# Minimum direct gap and electron affinity of films that contain oxygen from calculation

All values of minimum direct gap and electron affinity in the table refer to 10 films that contain oxygen and were computed with VASP at the LDA level. All calculations were carried out on structures that had been relaxed beforehand using r2SCAN.

```
crystal         crystal structure    film  minimum direct gap (eV)  electron affinity (eV)
SiO2(100)                I4_1/amd   7.0 Å                      4.7                     3.0
ThSiO4(100)              I4_1/amd  10.7 Å                      4.5                     2.9
YClO(100)                  P4/nmm   9.7 Å                      4.5                     2.0
SiGeO4(110)                C222_1  15.0 Å                      4.2                     4.3
Sr2ZrTiO6(100)               I4/m  11.2 Å                      2.9                     3.5
TaAlO4(110)                I4_1md   9.2 Å                      2.9                     5.3
HfSnO4(010)                  Pnc2   9.8 Å                      2.3                     5.6
ThSeO(100)                 P4/nmm   8.0 Å                      1.7                     3.2
SrBi2O6(11-20)              P-31m  11.2 Å                      0.8                     6.4
AuO(001)                     C2/c   5.1 Å                      0.3                     6.3
```

- The minimum direct gap ranges from 0.3 eV for AuO(001) to 4.7 eV for SiO2(100).
- Across the table, the minimum direct gap generally runs opposite to the electron affinity: where the electron affinity is larger, the minimum direct gap is usually smaller.
- Not all pairs follow the trend. For TaAlO4(110), the electron affinity is larger than for ThSeO(100) (5.3 eV against 3.2 eV), while the minimum direct gap of TaAlO4(110) (2.9 eV) is larger than that of ThSeO(100) (1.7 eV).
- The 3 crystals that contain silicon have a mean minimum direct gap of 4.5 eV, while the remaining ones average 2.2 eV.